## Computed mean nearest-neighbour distance, band gap and surface energy: films that contain magnesium

For 7 films that contain magnesium, the mean nearest-neighbour distance, band gap and surface energy were calculated with r2SCAN. The calculations were run in the unnamed code, and the results are collected in the table.

| crystal | crystal structure | film | mean nearest-neighbour distance (Å) | band gap (eV) | surface energy (J/m²) |
|---|---|---|---|---|---|
| BaMgF4(010) | Cmc2_1 | 7.3 Å | 2.078 | 7.66 | 0.355 |
| Li2Mg(100) | Cmcm | 4.9 Å | 3.022 | 0.00 | 0.473 |
| Mg2PtSn(0001) | P6_3/mmc | 12.6 Å | 2.715 | 0.00 | 0.937 |
| MgSiO3(110) | Cmcm | 7.7 Å | 1.760 | 3.46 | 1.826 |
| MgZn3O4(11-20) | R3m | 4.8 Å | 1.884 | 2.19 | 1.274 |
| Mg3Zn2O5(010) | Immm | 4.3 Å | 2.101 | 2.93 | 0.983 |
| MgCdTe2(11-20) | P3m1 | 9.1 Å | 2.760 | 2.55 | 0.290 |

When the crystals are compared by surface energy, those with the higher values are mostly found to have a smaller mean nearest-neighbour distance. An exception is found for Mg2PtSn(0001) and BaMgF4(010): the surface energy of Mg2PtSn(0001) is higher (0.937 J/m² against 0.355 J/m²), yet its mean nearest-neighbour distance is larger (2.715 Å against 2.078 Å). A mean surface energy of 1.361 J/m² is found for the 3 crystals that contain oxygen, compared with 0.514 J/m² for the rest. The surface energy of MgSiO3(110), 1.826 J/m², is the highest value in the table. At the other end, 0.290 J/m² is obtained for MgCdTe2(11-20).